The table lists the density and volume per atom of 8 crystals that contain arsenic, calculated with RPBE in SIESTA 5.4.2. We obtain the mean atomic mass from the formula, not from the calculations.

```
crystal      structure  mean atomic mass (u)  density (g/cm³)  volume per atom (Å³)
BAs        zinc blende                    43            4.925                14.454
Al6AsP5           P31m                    33            2.495                21.724
GaIn2As2N         P3m1                    77            5.317                24.108
La2AsN          P4/mmm                    92            5.983                25.446
InCd3As2P        P-6m2                    90            5.525                27.175
LaAs         rock salt                   107            5.779                30.718
InAs       zinc blende                    95            5.053                31.178
In2SbAs           P3m1                   107            5.140                34.432
```

In most pairs of crystals, the one with the larger volume per atom also has the higher mean atomic mass. Al6AsP5 and BAs go against this tendency: Al6AsP5 has the larger volume per atom (21.724 Å³ against 14.454 Å³), yet its mean atomic mass is lower (33 u against 43 u).

Of all entries, In2SbAs reaches the largest volume per atom (34.432 Å³), while BAs stays at the smallest (14.454 Å³). Crystals that contain indium (4 of them) reach a mean volume per atom of 29.223 Å³, against 23.085 Å³ for the rest.

With RPBE, volumes usually turn out slightly larger than measured, so the densities fall slightly short.